## Density, volume per atom and formation energy of crystals that contain rhenium

For 17 crystals that contain rhenium, we worked out the density, volume per atom and formation energy. The method was PBEsol, and the program was CP2K. The table shows the values.

```
crystal,structure,density (g/cm³),volume per atom (Å³),formation energy (eV/atom)
ReW2O9,P-3m1,7.21,13.403,-2.118
ReWMo2O12,Imm2,5.72,13.671,-1.968
Re2WO9,P-3m1,7.33,13.222,-1.966
ReMoO6,P42_12,5.97,13.155,-1.850
Re2MoO9,Cmmm,5.81,14.588,-1.800
ReBiO4,Cmcm,9.55,13.310,-1.588
Ta2ReMoP4,Pmm2,10.82,14.726,-0.710
ZrRe2,P6_3/mmc,15.05,17.047,-0.348
CoRe2B2,P4/mbm,15.37,9.785,-0.300
FeRe2B2,P4/mbm,15.22,9.817,-0.286
ZrTiRe4,P6_3mc,14.85,16.474,-0.261
TiRe2,P6_3/mmc,14.65,15.883,-0.179
Pt9Re,P-6m2,21.33,15.117,0.010
CoReGe2,P2_1,11.76,13.778,0.036
Cr3Re,P4/mmm,11.72,12.122,0.043
Re2W5,C2/m,19.96,15.352,0.074
InAgRe2,P4/mmm,15.11,16.352,0.908
```

There is a trend in the table. Crystals with a higher density tend to have a higher formation energy. CoRe2B2 and Cr3Re go against this trend. The density of CoRe2B2 is higher (15.37 g/cm³ against 11.72 g/cm³). But its formation energy is lower (-0.300 eV/atom against 0.043 eV/atom).

One more exception is FeRe2B2 compared with CoReGe2. Its density is higher, 15.22 g/cm³ against 11.76 g/cm³. Its formation energy is lower, -0.286 eV/atom against 0.036 eV/atom. InAgRe2 has the highest formation energy in the table, at 0.908 eV/atom. ReW2O9 has the lowest formation energy, at -2.118 eV/atom.